Table of mean nearest-neighbour distance, electron affinity, band gap and surface energy for films with (11-20) faces that contain selenium

Listed here are 8 films with (11-20) faces that contain selenium with their mean nearest-neighbour distance, electron affinity, band gap and surface energy. The values were calculated with PBEsol, using GPAW.

```
crystal	crystal structure	film	mean nearest-neighbour distance (Å)	electron affinity (eV)	band gap (eV)	surface energy (J/m²)
ZnSe(11-20)	wurtzite	7.9 Å	2.387	3.691	2.2	0.367
GaAuTeSe(11-20)	R3m	4.3 Å	2.486	3.825	1.6	0.104
Hg3Te2Se(11-20)	P3m1	4.5 Å	2.670	3.856	1.3	0.142
ZnCdSeS(11-20)	P3m1	8.0 Å	2.375	4.024	1.9	0.255
PtTeSe(11-20)	P3m1	3.9 Å	2.502	4.134	0.0	0.724
GeSe(11-20)	R3m	11.7 Å	2.580	4.251	0.6	0.365
ZnHgTeSe(11-20)	R3m	6.5 Å	2.500	4.273	1.0	0.290
MgCdSe2(11-20)	R-3m	7.9 Å	2.596	4.497	0.6	0.614
```

The mean nearest-neighbour distance is largest for Hg3Te2Se(11-20) and smallest for ZnCdSeS(11-20), the two values being 2.670 Å and 2.375 Å. A larger band gap generally goes with a smaller mean nearest-neighbour distance in this table, with some exceptions. One exception is Hg3Te2Se(11-20): its band gap of 1.3 eV is larger than the 0.0 eV of PtTeSe(11-20), but its mean nearest-neighbour distance, 2.670 Å, is larger than that of PtTeSe(11-20), 2.502 Å.